# Product of resistivity and mean free path and mean nearest-neighbour distance of crystals of space group P3m1

Below are 9 crystals of space group P3m1 with their product of resistivity and mean free path and mean nearest-neighbour distance. The values come from PBEsol calculations run in VASP.

| crystal | resistivity × mean free path (×10⁻¹⁶ Ω m²) | mean nearest-neighbour distance (Å) |
|---|---|---|
| CuAgIrRu | 7.26 | 2.63 |
| WMoC | 7.72 | 2.11 |
| AlWPC | 8.99 | 2.10 |
| WMoSiB | 9.15 | 2.32 |
| AlCoNi | 9.63 | 2.46 |
| Ta2V2CN | 12.38 | 2.07 |
| TaVGe | 14.26 | 2.58 |
| In3NiAg | 16.06 | 2.69 |
| NbAlN2 | 16.64 | 1.94 |

The product of resistivity and mean free path ranges from 7.26 ×10⁻¹⁶ Ω m² for CuAgIrRu to 16.64 ×10⁻¹⁶ Ω m² for NbAlN2. Sorted by mean nearest-neighbour distance, the crystals show no orderly pattern in their products of resistivity and mean free path. Whether all of these crystals can be made is not answered by such calculations. Some exist only on paper.